### Bulk modulus and volume per atom of crystals of four elements

The table below covers 7 crystals of four elements and gives the bulk modulus and volume per atom of each. PET-OMAD-S calculations in UPET supply every value.

```
crystal,bulk modulus (GPa),volume per atom (Å³)
Al2GaIn2Sb5 (Cm),46,31.0
In4SbAs2P (Pmm2),52,28.9
Zn6Te4SeS (C222),55,25.5
AlIn2AsN2 (I-4m2),111,16.8
SrCaW2O8 (I-4),75,13.6
TaVWN3 (Amm2),331,9.8
ScAlGaN3 (I4mm),213,9.7
```

A larger volume per atom generally goes with a lower bulk modulus in this table. Compare AlIn2AsN2 with SrCaW2O8: AlIn2AsN2 has a larger volume per atom (16.8 Å³ against 13.6 Å³), and still its bulk modulus is higher (111 GPa against 75 GPa).